The band gaps of the 18 crystals of space group P3m1 that contain phosphorus in the following table are calculated values, obtained with G0W0@LDA as implemented in ABINIT. The calculations start from structures that had already been relaxed with PBEsol. Unlike the other columns, the mean atomic mass is derived from the formula rather than calculated.

```
crystal    mean atomic mass (u)  band gap (eV)
Al3Sb2P                      59          0.512
Al2InAsP2                    51          0.964
B3SbAsP                      43          1.085
Al2GaAs2P                    51          1.540
Ga3AsP2                      58          1.686
Mg3SbP                       45          1.057
CaMg2BiP                     66          1.054
Al2AsP                       40          2.205
AlInP2                       51          2.123
GaAlP2                       40          2.265
AlGa2AsP2                    51          2.030
Al3SbP2                      44          0.670
Ga2AsP                       61          1.271
Ga3As2P                      65          1.239
GaBP2                        36          1.107
Ga2InP3                      58          1.665
AlIn2P3                      58          1.846
GaInP2                       62          1.269
```

No consistent pattern links the mean atomic mass to the band gap among the crystals listed. Among the entries, GaAlP2 has the largest band gap at 2.265 eV, while Al3Sb2P has the smallest, at 0.512 eV. Al3Sb2P and AlIn2P3 nearly match in mean atomic mass, at 59 u and 58 u, but not in band gap, where they give 0.512 eV and 1.846 eV.